# Table of band gap on the k-point mesh and formation energy for crystals that contain molybdenum

Calculated band gap on the k-point mesh and formation energy of 12 crystals that contain molybdenum (PBE+U, VASP 6.6.1). A gap below 0.1 eV counts as zero. Mean atomic masses follow from the formulas, not from the calculations.

<table>
<tr><th>crystal</th><th>structure</th><th>mean atomic mass (u)</th><th>gap on the k-point mesh (eV)</th><th>formation energy (eV/atom)</th></tr>
<tr><td>LiGdMo2O8</td><td>P2/c</td><td>40.3</td><td>3.2</td><td>−2.556</td></tr>
<tr><td>Li2VMo2O8</td><td>P1</td><td>29.6</td><td>1.3</td><td>−2.243</td></tr>
<tr><td>CsGdMo2O8</td><td>Pccm</td><td>50.8</td><td>3.8</td><td>−2.596</td></tr>
<tr><td>GdTmMo12P7</td><td>P-6</td><td>80.7</td><td>0.0</td><td>−0.517</td></tr>
<tr><td>Sr4Cr6MoO16</td><td>C2</td><td>37.6</td><td>1.4</td><td>−2.384</td></tr>
<tr><td>RbNiMo2O8</td><td>P-3m1</td><td>38.7</td><td>0.0</td><td>−1.857</td></tr>
<tr><td>V3Cu2MoO8</td><td>C2/m</td><td>36.0</td><td>0.0</td><td>−1.947</td></tr>
<tr><td>Gd2Mo3Si4</td><td>P2_1/c</td><td>79.4</td><td>0.0</td><td>−0.612</td></tr>
<tr><td>RbMnMo2O8</td><td>C2/m</td><td>38.4</td><td>1.5</td><td>−2.126</td></tr>
<tr><td>Co2IrMoO8</td><td>C2/m</td><td>44.5</td><td>0.2</td><td>−1.436</td></tr>
<tr><td>RbVMo2O8</td><td>C2/m</td><td>38.0</td><td>1.9</td><td>−2.270</td></tr>
<tr><td>VCo2MoO8</td><td>C2/m</td><td>32.7</td><td>0.9</td><td>−1.701</td></tr>
</table>

As the band gap on the k-point mesh rises, the formation energy mostly falls. The trend does not hold for Co2IrMoO8 and V3Cu2MoO8. Co2IrMoO8 has the larger band gap on the k-point mesh, 0.2 eV against 0.0 eV, but its formation energy is higher, −1.436 eV/atom against −1.947 eV/atom.